The table below gathers 9 films that contain oxygen and gives their band gap, electron affinity and ionisation energy, all calculated with PBE in Quantum ESPRESSO 7.5. The geometry of each crystal came from an earlier relaxation with LDA, a method other than the one used for the values here.

| crystal | crystal structure | film | band gap (eV) | electron affinity (eV) | ionisation energy (eV) |
|---|---|---|---|---|---|
| TiSnO4(100) | I-4m2 | 7.6 Å | 2.909 | 4.1 | 7.0 |
| GeO2(0001) | P3_221 | 9.4 Å | 3.118 | 4.9 | 8.1 |
| Al2O3(0001) | – | 9 Å, Al at the surface | 4.742 | 1.6 | 6.4 |
| CaMoO4(001) | I4_1/a | 11.1 Å | 3.352 | 4.0 | 7.3 |
| TiO2(001) | rutile | 14.6 Å | 2.283 | 3.7 | 6.0 |
| ZrO2(100) | P4_2/nmc | 10.7 Å | 3.443 | 2.1 | 5.6 |
| YClO(101) | P4/nmm | 13.2 Å | 4.253 | 1.9 | 6.2 |
| HfO2(100) | P4_2/nmc | 3.5 Å | 4.005 | 1.9 | 5.9 |
| HfGeO4(100) | Cmmm | 12.9 Å | 1.426 | 6.4 | 7.9 |

The electron affinity and the band gap tend to pull in opposite directions: where the electron affinity is larger, the band gap is usually smaller. The comparison between GeO2(0001) and TiO2(001) breaks the pattern. The electron affinity is 4.9 eV for GeO2(0001) and 3.7 eV for TiO2(001), but the band gap of GeO2(0001), 3.118 eV, is larger than the 2.283 eV found for TiO2(001). Of all the crystals listed, HfGeO4(100) has the largest electron affinity, namely 6.4 eV, and Al2O3(0001) the smallest, namely 1.6 eV.